## Debye temperature, elastic constant C11, Poisson's ratio and volume per atom of crystals of three elements

Below are 9 crystals of three elements. For each one the table gives the Debye temperature, elastic constant C11, Poisson's ratio and volume per atom, as calculated with PBEsol in Quantum ESPRESSO.

| crystal | structure | elastic Debye temperature (K) | C11 (GPa) | Poisson's ratio | volume per atom (Å³) |
|---|---|---|---|---|---|
| MgAl2O4 | spinel | 824 | 265.8 | 0.280 | 9.5 |
| YCu2Pb | Heusler | 227 | 114.2 | 0.342 | 18.3 |
| B2BiAs | P-4m2 | 434 | 237.0 | 0.179 | 16.7 |
| NbCu3Se4 | P-43m | 250 | 89.5 | 0.246 | 21.6 |
| MnPtAs | half-Heusler | 173 | 154.7 | 0.439 | 17.3 |
| Co3PtSi4 | R3 | 469 | 353.6 | 0.334 | 11.4 |
| Hg4Se3S | P3m1 | 147 | 72.5 | 0.379 | 28.1 |
| Al2TeC | I-42d | 437 | 152.1 | 0.264 | 18.5 |
| Pb2ClF3 | R3m | 176 | 70.4 | 0.358 | 20.5 |

The table spans volume per atom values from 9.5 Å³ for MgAl2O4 up to 28.1 Å³ for Hg4Se3S. On the whole, volume per atom and elastic constant C11 pull in opposite directions here: where the volume per atom is larger, the elastic constant C11 is usually lower. Exceptions exist. For NbCu3Se4, the volume per atom is 21.6 Å³ and the elastic constant C11 89.5 GPa, for Pb2ClF3 they are 20.5 Å³ and 70.4 GPa, so the volume per atom of NbCu3Se4 is larger while its elastic constant C11 is higher.